## Maximum atomic spin moment and maximum gap near the Fermi level across a set of point defects in crystals that contain oxygen

Below, maximum atomic spin moment and maximum gap near the Fermi level for 7 point defects in crystals that contain oxygen. All of it was calculated in GPAW 26.7.0 at the PBE level. The atoms sit where a prior PBEsol relaxation put them.

| crystal | crystal structure | defect | max. spin moment of an atom (μB) | max. gap near the Fermi level (eV) |
|---|---|---|---|---|
| ScBO3 | R-3c | 25% Sn | 0.275 | 2.317 |
| Y2Si2O7 | C2/m | Bi-doped, cell of 33 atoms | 0.214 | 2.986 |
| Al3GaO6 | R3 | Al vacancy (site 2 of 3), cell of 39 atoms | 0.252 | 4.506 |
| GeSnO4 | P-42_1m | Sn vacancy, cell of 23 atoms | 0.360 | 1.105 |
| HfO2 | P2_1/c | 6.25% N | 0.252 | 2.736 |
| SiO2 | P3_221 | N-doped, cell of 27 atoms | 0.291 | 4.218 |
| InGaZnO4 | R3m | In vacancy, cell of 27 atoms | 0.305 | 1.557 |

The Sn vacancy in GeSnO4 has the largest maximum atomic spin moment in the table, 0.360 μB, while Bi-doped Y2Si2O7 has the smallest, 0.214 μB. Crystals with a larger maximum gap near the Fermi level tend to have a smaller maximum atomic spin moment, though not in every case. Take N-doped SiO2 and HfO2 with 6.25% N: the maximum gap near the Fermi level is larger for N-doped SiO2 (4.218 eV against 2.736 eV), but the maximum atomic spin moment is larger (0.291 μB against 0.252 μB).